### Results for crystals of space group P-3m1 that contain sulfur: shear modulus, elastic constant C44, transverse speed of sound and maximum zone-centre phonon frequency without LO shift

Calculated shear modulus, elastic constant C44, transverse speed of sound and maximum zone-centre phonon frequency without LO shift (method MACE-MPA-0, code MACE) are tabulated for 9 crystals of space group P-3m1 that contain sulfur.

\begin{tabular}{lrrrr}
\hline
crystal & shear modulus (GPa) & C44 (GPa) & transverse speed of sound (km/s) & max. phonon at Γ, no LO shift (cm⁻¹) \\
\hline
CoNiS2 & 16.2 & 7.9 & 1.676 & 266.56 \\
Sn3Se2S & 19.7 & 33.3 & 1.870 & 200.88 \\
Cd2PbS3 & 25.4 & 29.1 & 1.988 & 257.91 \\
K2BaS2 & 12.3 & 14.0 & 2.097 & 191.30 \\
Lu3Sb2S & 40.5 & 59.2 & 2.145 & 211.37 \\
VCuS2 & 26.1 & 22.9 & 2.256 & 306.69 \\
Ge3SeS2 & 32.3 & 50.8 & 2.610 & 235.00 \\
Mg2PbS3 & 36.2 & 41.6 & 2.782 & 347.25 \\
Al2GaInS6 & 31.9 & 39.4 & 2.994 & 453.09 \\
\hline
\end{tabular}

Across the table, transverse speed of sound and shear modulus largely rise together. The trend does not hold for Al2GaInS6 compared with Lu3Sb2S. With a transverse speed of sound of 2.994 km/s against 2.145 km/s, Al2GaInS6 still has the lower shear modulus, 31.9 GPa against 40.5 GPa.

A further exception: K2BaS2 has the higher transverse speed of sound (2.097 km/s against 1.870 km/s for Sn3Se2S), yet its shear modulus is lower (12.3 GPa against 19.7 GPa). The highest transverse speed of sound belongs to Al2GaInS6 and the lowest transverse speed of sound to CoNiS2.